Results for crystals of three elements: volume per atom and formation energy

Listed here are the volume per atom and formation energy of 9 crystals of three elements, as obtained from LDA calculations run in CP2K 2026.2.

```
crystal   structure  volume per atom (Å³)  formation energy (eV/atom)
HgZnTe2      P6_3mc                30.513                       -0.26
InAgSe2       I-42d                26.678                       -0.36
Ga4SbAs3       Amm2                23.639                       -0.25
Ge2SnSe3         Cm                23.070                       -0.26
MoTeSe          R3m                22.005                       -0.42
Si3P2N2      P2_1/m                13.954                       -0.55
Mg3ZnF8        Pmmm                10.853                       -3.36
Al3Ga4N7        R3m                10.777                       -1.21
AlBN2           R3m                 7.952                       -1.34
```

There is a tendency for the volume per atom to be larger when the formation energy is higher. One exception is Ga4SbAs3. Its formation energy is higher than that of HgZnTe2 (-0.25 eV/atom against -0.26 eV/atom), and still its volume per atom, at 23.639 Å³, is smaller than that of HgZnTe2, at 30.513 Å³. The highest formation energy in the table belongs to Ga4SbAs3, at -0.25 eV/atom. The lowest belongs to Mg3ZnF8, at -3.36 eV/atom.